Films with (11-20) faces and their maximum atomic spin moment and work function

The table below lists the maximum atomic spin moment and work function of 13 films with (11-20) faces. All values were calculated with PBEsol in the unnamed code.

```
crystal              crystal structure                     film  max. spin moment of an atom (μB)  work function (eV)
CeYAsN(11-20)                        –    8 Å, Y at the surface                             0.458                3.06
CoAg(11-20)                    WC type                    6.7 Å                             1.780                4.40
FeCo2Ni4(11-20)                   R-3m                    6.1 Å                             2.913                4.54
Ba3Ni3Br4F14(11-20)                  –  11 Å, Br at the surface                             1.706                4.80
Ni6Pt(11-20)                      R-3m                    5.1 Å                             0.830                4.75
FeCo6(11-20)                      R-3m                    6.1 Å                             2.900                4.53
MgMnMo2N4(11-20)                 P-3m1                    4.3 Å                             2.116                4.12
MnFeNiPt(11-20)                    R3m                    4.0 Å                             3.807                4.59
Co3Ni3Pd2Pt(11-20)                   –   8 Å, Pt at the surface                             2.011                4.91
MnFeSeS(11-20)                     R3m                    3.5 Å                             3.172                4.82
CoCuAg(11-20)                     P3m1                    4.0 Å                             1.858                4.49
Na2MnN2(11-20)                   P-3m1                    8.9 Å                             2.286                2.04
AlCo2(11-20)                     P-3m1                    7.9 Å                             1.800                4.93
```

Among these crystals, CeYAsN(11-20) had the smallest maximum atomic spin moment (0.458 μB) and MnFeNiPt(11-20) the largest (3.807 μB). The values in the table gave no indication that the maximum atomic spin moment depended on the work function in a systematic way. The work function was almost equal for Ba3Ni3Br4F14(11-20) (4.80 eV) and MnFeSeS(11-20) (4.82 eV), whereas the maximum atomic spin moment was 1.706 μB for the former and 3.172 μB for the latter.